Density of states near the Fermi level and work function across films that contain palladium

We ran LDA calculations in VASP on 9 films that contain palladium, and the table shows the resulting density of states near the Fermi level and work function. Structure relaxation was done separately with PBEsol before the calculations shown here.

| crystal | crystal structure | film | DOS within 0.2 eV of the Fermi level (states/eV per atom) | work function (eV) |
|---|---|---|---|---|
| PdPtGe2(010) | P2_1/m | 3.6 Å | 0.391 | 5.098 |
| PdSi(001) | Pnma | 12.2 Å | 0.406 | 4.783 |
| Pd2SiGe(100) | Pmn2_1 | 3.5 Å | 0.433 | 4.983 |
| PdSe2(001) | Pa-3 | 12.5 Å | 0.471 | 5.124 |
| NiPdGe2(010) | P2_1/m | 7.0 Å | 0.477 | 4.809 |
| PdSe(10-10) | NiAs type | 13.3 Å | 0.537 | 5.458 |
| Pd3PtTe2Se2(10-10) | – | 7 Å, Se at the surface | 0.666 | 5.453 |
| Th5Ni4Pd6Si10(100) | – | 10 Å, Ni at the surface | 0.724 | 4.154 |
| HfAlPd(110) | half-Heusler | 6.5 Å | 1.082 | 4.168 |

No clear trend links the density of states near the Fermi level to the work function in the data shown here. Taken as a group, the 3 crystals that contain germanium have a mean density of states near the Fermi level of 0.434 states/eV per atom, the others one of 0.648 states/eV per atom.